# Table of mean nearest-neighbour distance and density for crystals that contain selenium

The table below lists mean nearest-neighbour distance and density for 9 crystals that contain selenium, calculated with PET-OMAD-S in UPET 0.3.1. The mean atomic mass is not a calculated result. It follows from the formula.

| crystal | structure | mean nearest-neighbour distance (Å) | mean atomic mass (u) | density (g/cm³) |
|---|---|---|---|---|
| Lu2SeS | P4/mmm | 2.735 | 115.24 | 9.347 |
| SnPb3Se4 | R3m | 2.952 | 132.02 | 7.802 |
| Cd5HgSe6 | P-3m1 | 2.813 | 103.04 | 7.636 |
| ZnHg4Te4Se | R3m | 2.714 | 145.71 | 7.535 |
| Zr3HfSe8 | C2/m | 2.654 | 90.33 | 6.029 |
| WSe3 | ReO3 type | 2.442 | 105.19 | 5.994 |
| Sn3Se2S | Immm | 2.909 | 91.02 | 5.952 |
| WMoSe6 | P4mm | 2.334 | 94.20 | 4.875 |
| Zn3SeS2 | Cm | 2.336 | 56.54 | 4.643 |

Density and mean atomic mass tend to rise together: where density is higher, mean atomic mass is usually higher. The tendency does not hold for Lu2SeS and ZnHg4Te4Se. With density values of 9.347 g/cm³ and 7.535 g/cm³, the mean atomic mass of Lu2SeS is lower: 115.24 u against 145.71 u. ZnHg4Te4Se is less dense than Lu2SeS despite its heavier atoms. Each atom of ZnHg4Te4Se occupies 32.112 Å³, compared with 20.474 Å³ for Lu2SeS, and that accounts for the difference. Zr3HfSe8 and WMoSe6 also break the tendency. Zr3HfSe8 has the higher density of the two, 6.029 g/cm³ against 4.875 g/cm³, but its mean atomic mass of 90.33 u is lower than the 94.20 u of WMoSe6. With a volume per atom of 32.089 Å³ against 24.879 Å³, the atoms of WMoSe6 take up more room than those of Zr3HfSe8. This more than compensates for their higher mass and makes WMoSe6 the less dense crystal. For Cd5HgSe6 and ZnHg4Te4Se, density is nearly equal at 7.636 g/cm³ and 7.535 g/cm³, while mean atomic mass differs clearly, 103.04 u against 145.71 u.